Calculations with PBE in CP2K gave work function and surface energy for 9 films that contain germanium, as tabulated below.

| crystal | crystal structure | film | work function (eV) | surface energy (J/m²) |
|---|---|---|---|---|
| CoCuGe2(100) | Pmn2_1 | 7.1 Å | 4.538 | 1.3 |
| LaRhGe3(100) | I4mm | 4.5 Å | 4.139 | 0.9 |
| TiPtGe(110) | half-Heusler | 6.4 Å | 4.302 | 1.9 |
| HfPtGe2(100) | Pmn2_1 | 5.8 Å | 4.249 | 1.3 |
| CoNiSiGe(100) | P2_1 | 9.2 Å | 4.424 | 1.1 |
| TaSiGe(0001) | P3_212 | 6.7 Å | 4.315 | 2.0 |
| W3Si4Ge2(100) | Fmm2 | 9.2 Å | 4.429 | 2.0 |
| V2WGe6(001) | C222 | 13.3 Å | 4.343 | 1.3 |
| GePb(110) | zinc blende | 11.4 Å | 4.384 | 0.5 |

Across these crystals, surface energy and work function vary without a clear connection.